Crystals that contain silicon: mean nearest-neighbour distance and minimum direct gap

Calculated mean nearest-neighbour distance and minimum direct gap for 7 crystals that contain silicon. Method PBEsol, program unnamed. Mean atomic mass is not a calculated result. It follows from the formula.

\begin{tabular}{lrrrr}
\hline
crystal & structure & mean nearest-neighbour distance (Å) & minimum direct gap (eV) & mean atomic mass (u) \\
\hline
Si3CO8 & P3m1 & 1.500 & 5.1 & 18.69 \\
In2Si2O7 & C2/m & 1.722 & 2.9 & 36.16 \\
YScSi2O7 & C2 & 1.728 & 4.9 & 27.46 \\
ZrHfSi2O8 & C2/m & 1.780 & 2.6 & 37.82 \\
CdSiN2 & Pna2\_1 & 1.870 & 2.2 & 42.13 \\
Si4GeC5 & R3m & 1.890 & 2.6 & 24.50 \\
Si4C & C2 & 2.044 & 0.4 & 24.87 \\
\hline
\end{tabular}

- In most rows a larger minimum direct gap goes with a smaller mean nearest-neighbour distance.
- Counterexample: minimum direct gap of YScSi2O7 is larger than that of In2Si2O7 (4.9 eV, 2.9 eV), yet the mean nearest-neighbour distance of YScSi2O7 is larger (1.728 Å, 1.722 Å).
- The largest mean nearest-neighbour distance belongs to Si4C (2.044 Å) and the smallest to Si3CO8 (1.500 Å).